The table lists 12 crystals of three elements together with their mean nearest-neighbour distance and Fermi velocity, as calculated with revTPSS in VASP.

```
crystal                mean nearest-neighbour distance (Å)  mean Fermi velocity (×10⁵ m/s)
Fe2PBr (R-3m)                                       2.3321                           1.681
NbCoSb (half-Heusler)                               2.5610                           2.202
MnCoS (half-Heusler)                                2.3282                           2.426
NaTiS2 (R-3m)                                       2.5593                           3.132
TaMoN2 (P-6m2)                                      2.2053                           4.757
ScCdAg2 (Heusler)                                   2.8849                           5.273
InAuP2 (P-4m2)                                      2.4517                           6.272
LiGa2Ru (Heusler)                                   2.5859                           7.126
MgPtSb (half-Heusler)                               2.7187                           8.272
LiGa2Ir (Heusler)                                   2.5974                           8.450
ZnAgSb (half-Heusler)                               2.7393                          10.009
LiGa2Pd (Heusler)                                   2.6267                          10.849
```

The mean nearest-neighbour distance is largest for ScCdAg2 and smallest for TaMoN2, with values of 2.8849 Å and 2.2053 Å. Where the Fermi velocity is higher, the mean nearest-neighbour distance is usually larger too. The trend does not hold for LiGa2Ir compared with ScCdAg2. With 8.450 ×10⁵ m/s against 5.273 ×10⁵ m/s, LiGa2Ir has the higher Fermi velocity, but its mean nearest-neighbour distance of 2.5974 Å is smaller than that of ScCdAg2, which is 2.8849 Å.